## Results for crystals of three elements: band gap and volume per atom

Below are 12 crystals of three elements. Their band gap and volume per atom come from calculations with rSCAN, run in VASP.

```
crystal          band gap (eV)  volume per atom (Å³)
TiMoN2 (P-6m2)             0.0                   9.8
ZrTiO4 (R-3m)              2.1                  10.1
Zr2TiO6 (P-3m1)            2.3                  10.4
Hf2SnO6 (Immm)             2.6                  10.7
MgCdO2 (P4/mmm)            1.0                  11.6
BaTiO3 (Amm2)              2.5                  13.1
Ru4Si3Pb (R3)              0.0                  14.6
B2SbP (P3m1)               0.5                  14.8
MnCdSe2 (R3m)              0.7                  27.3
Tl3AsS3 (R3m)              1.3                  27.6
CdPbS2 (P3m1)              1.4                  29.9
TlSbTe2 (R-3m)             0.3                  34.3
```

We find no clear trend connecting volume per atom and band gap for these crystals. For the volume per atom, a mean of 11.2 Å³ holds for the 5 crystals that contain oxygen, and a mean of 22.6 Å³ for the others. For the volume per atom, the two ends of the range are TlSbTe2 and TiMoN2. TlSbTe2 sits at the top with 34.3 Å³, and TiMoN2 sits at the bottom with 9.8 Å³.